### Calculated maximum atomic spin moment and distance to the site's neighbours of point defects in crystals that contain indium

The table gives calculated values for 8 point defects in crystals that contain indium. It shows the maximum atomic spin moment and distance to the site's neighbours. We used PBEsol in VASP 6.6.1 for all of them.

| crystal | crystal structure | defect | max. spin moment of an atom (μB) | mean distance to neighbours (Å) |
|---|---|---|---|---|
| Ga3InN4 | P3m1 | 8.33% Mn | 3.465 | 1.9743 |
| CrInO3 | R3c | Co-doped, cell of 40 atoms | 2.790 | 1.9595 |
| AlIn2Sb3 | Cm | 12.5% Ti | 0.807 | 2.7100 |
| ZnIn4CdO8 | F-43m | 12.5% N | 0.421 | 2.1584 |
| InF3 | R-3c | Zn-doped, cell of 32 atoms | 0.216 | 1.9718 |
| In2PO5 | P-1 | N-doped, cell of 32 atoms | 0.194 | 1.5855 |
| NaInF4 | R-3m | Ca-doped, cell of 24 atoms | 0.187 | 2.3208 |
| InP | zinc blende | Se-doped, cell of 32 atoms | 0.173 | 2.5768 |

We see no clear link between the maximum atomic spin moment and the distance to the site's neighbours here.